Calculated volume per atom and density of states at the Fermi level across crystals that contain cobalt

Below are 6 crystals that contain cobalt. For each one the table gives the volume per atom and density of states at the Fermi level, as calculated with PBE in GPAW.

```
crystal,structure,volume per atom (Å³),DOS at the Fermi level (states/eV per atom)
CoIrSi2,Pmn2_1,13.142,0.439
CoNi2Cu3P3,Amm2,11.956,0.531
Hf3CoNi2P3,Amm2,14.039,0.571
CaCoO2,P4/mmm,11.791,0.764
FeCo,CsCl type,11.577,0.864
FeCoNi,I4mm,11.265,1.246
```

A higher density of states at the Fermi level mostly comes with a smaller volume per atom in this table, though not in every case. Exceptions exist. For Hf3CoNi2P3, the density of states at the Fermi level is 0.571 states/eV per atom and the volume per atom 14.039 Å³, for CoIrSi2 they are 0.439 states/eV per atom and 13.142 Å³, so the density of states at the Fermi level of Hf3CoNi2P3 is higher while its volume per atom is larger.